Below are the minimum direct gap, formation energy and volume per atom of 9 crystals of space group Ama2. These were computed, not measured. We used PBEsol as run in VASP 6.6.1. The mean atomic mass was not a result of the calculations. It followed from the formula.

| crystal | mean atomic mass (u) | minimum direct gap (eV) | formation energy (eV/atom) | volume per atom (Å³) |
|---|---|---|---|---|
| CaCO3 | 20 | 4.9 | -2.3163 | 12.23 |
| SiO2 | 20 | 5.7 | -2.8851 | 15.51 |
| Ga2SnO4 | 46 | 3.0 | -1.7372 | 14.79 |
| Al2PbO4 | 46 | 3.9 | -2.5434 | 14.19 |
| SiGe | 50 | 0.4 | 0.0136 | 21.30 |
| Ga2PbO4 | 59 | 3.5 | -1.7317 | 15.05 |
| MgAg2SnS4 | 61 | 0.3 | -0.5356 | 23.25 |
| SrTaNO2 | 63 | 1.3 | -2.5259 | 12.97 |
| In2PbO4 | 72 | 2.4 | -1.3384 | 18.23 |

The volume per atom ranged from 12.23 Å³ for CaCO3 to 23.25 Å³ for MgAg2SnS4. We saw a tendency in the table. Where the volume per atom was larger, the formation energy was mostly higher too.

An exception appeared with SiO2. Its volume per atom of 15.51 Å³ exceeded the 12.23 Å³ of CaCO3. Its formation energy of -2.8851 eV/atom was nonetheless lower than that of CaCO3, which was -2.3163 eV/atom. In Al2PbO4 14.19 Å³, Ga2PbO4 15.05 Å³, In2PbO4 18.23 Å³, one element moved down its group. The volume per atom rose without a break.